Crystals that contain hafnium, with calculated elastic constant C13, elastic constant C11 and transverse speed of sound

This table lists the elastic constant C13, elastic constant C11 and transverse speed of sound of 13 crystals that contain hafnium. All values were calculated with SevenNet-0 in SevenNet.

\begin{tabular}{lrrrr}
\hline
crystal & structure & C13 (GPa) & C11 (GPa) & transverse speed of sound (km/s) \\
\hline
Hf3Fe3Ge2Pb & P-62m & 85.64 & 153 & 1.82 \\
LiHf5 & P-62m & 88.07 & 109 & 1.13 \\
Hf3Au4 & R-3 & 130.84 & 180 & 1.08 \\
HfRu2Si2 & I4/mmm & 141.82 & 206 & 1.26 \\
HfRhSi & P-62m & 163.55 & 231 & 2.01 \\
Zr2HfCN2 & P-3m1 & 175.43 & 388 & 3.52 \\
Hf3V2N5 & R-3m & 198.71 & 347 & 2.50 \\
Hf3MoN4 & P-6m2 & 213.62 & 340 & 2.56 \\
HfWN2 & P-6 & 219.02 & 271 & 1.89 \\
ZrHf2TiN4 & R3m & 220.22 & 410 & 3.17 \\
HfNbRu2Mo4 & P4/mmm & 224.78 & 278 & 1.40 \\
Hf3Ta2WN6 & P-6 & 225.25 & 292 & 2.13 \\
ZrHfW2N4 & P-3m1 & 271.32 & 527 & 2.72 \\
\hline
\end{tabular}

The elastic constant C13 ranges from 85.64 GPa for Hf3Fe3Ge2Pb to 271.32 GPa for ZrHfW2N4. As a rule, the elastic constant C11 is higher where the elastic constant C13 is higher. This is a tendency, not a strict law. HfNbRu2Mo4 and Zr2HfCN2 go against this tendency. HfNbRu2Mo4 has the higher elastic constant C13 of the two (224.78 GPa against 175.43 GPa), yet its elastic constant C11 (278 GPa) is lower than that of Zr2HfCN2 (388 GPa). The same happens for HfWN2 and Hf3V2N5. Although HfWN2 has a higher elastic constant C13 (219.02 GPa, against 198.71 GPa for Hf3V2N5), its elastic constant C11 is lower, at 271 GPa compared with 347 GPa. Of the crystals in the table, 7 contain nitrogen. Their elastic constant C13 averages 217.65 GPa, while the other crystals average 139.12 GPa.